# Calculated density, shear modulus and elastic constant C12 of crystals of four elements

All of the numbers in the following table come from calculations with MACE-MPA-0, run in MACE. They give the density, shear modulus and elastic constant C12 of 14 crystals of four elements.

```
crystal     structure  density (g/cm³)  shear modulus (GPa)  C12 (GPa)
MgIn2GeO6       P-6m2             5.70                47.79        146
GaIn5As5P        P3m1             5.13                22.28         39
Li4ZnIn2Co        R3m             4.93                30.21         25
ScInBi2O6          R3             7.66                37.13         88
TiAlCuIr        F-43m             9.66                37.94        188
BaTiNi2Sb2        R3m             6.56                36.13         46
Al8Sb4As3P        R3m             3.84                28.24         41
CsLiBi2O6          R3             6.92                35.55         16
ZrNbPb2O6        P4mm             7.86                35.08         75
Zn3Cd2Se4S        R3m             5.01                19.73         36
Mn2Cu2SbAs       P4mm             7.45                14.15         26
ScPb2AsO6       Fm-3m             8.25                69.54        106
NaLi3Nb4N8       R-3m             4.91                83.96        108
ZnCdCu2O4      P4/mmm             7.06                37.59        139
```

The elastic constant C12 and the shear modulus generally go up together here: where the elastic constant C12 is higher, the shear modulus is usually higher too. An exception can be found in GaIn5As5P and CsLiBi2O6. With 39 GPa, GaIn5As5P has a higher elastic constant C12 than CsLiBi2O6 with 16 GPa, yet its shear modulus (22.28 GPa) is lower than the shear modulus of CsLiBi2O6 (35.55 GPa). Likewise, TiAlCuIr and NaLi3Nb4N8 do not follow the pattern. With 188 GPa, TiAlCuIr has the higher elastic constant C12, compared with 108 GPa for NaLi3Nb4N8, and yet the shear modulus of TiAlCuIr, which is 37.94 GPa, is lower than that of NaLi3Nb4N8, which is 83.96 GPa.